Results for crystals that contain palladium: shear modulus, elastic constant C44 and elastic constant C33

Using PBEsol in the unnamed plane-wave code, we calculate the shear modulus, elastic constant C44 and elastic constant C33 for each of 14 crystals that contain palladium. The table shows the values.

| crystal | structure | shear modulus (GPa) | C44 (GPa) | C33 (GPa) |
|---|---|---|---|---|
| PdSiGe | I-4m2 | 10.38 | 5.45 | 136.70 |
| AgPd | P4/mmm | 50.65 | 75.74 | 197.47 |
| NbPdSi | P-62m | 104.26 | 130.13 | 293.92 |
| K2PdC2 | P-3m1 | 16.70 | 5.89 | 281.80 |
| Pd2SiGe | P4/mmm | 10.68 | 1.66 | 124.22 |
| CuPdSn | I4/mmm | 38.05 | 44.14 | 177.13 |
| Au2PdPt | P-6m2 | 52.60 | 30.09 | 297.38 |
| PdSe | P4_2/m | 21.49 | 14.55 | 168.40 |
| NiPd2IrGe2 | P4/nmm | 41.73 | 25.27 | 307.42 |
| PdSe | P4_2/mmc | 11.92 | 7.71 | 192.53 |
| CaPd5Se | P4/mmm | 44.15 | 45.96 | 188.89 |
| CoNiPd | P3m1 | 96.67 | 84.45 | 391.11 |
| InAuPd2Sn | P3m1 | 33.93 | 27.65 | 206.09 |
| V2Pd | P4/nmm | 53.64 | 49.87 | 251.34 |

We see shear modulus and elastic constant C44 move together in most rows: a crystal with a higher shear modulus usually has a higher elastic constant C44. Au2PdPt and CaPd5Se go against this tendency. The shear modulus of Au2PdPt is higher (52.60 GPa against 44.15 GPa), yet its elastic constant C44 is lower (30.09 GPa against 45.96 GPa).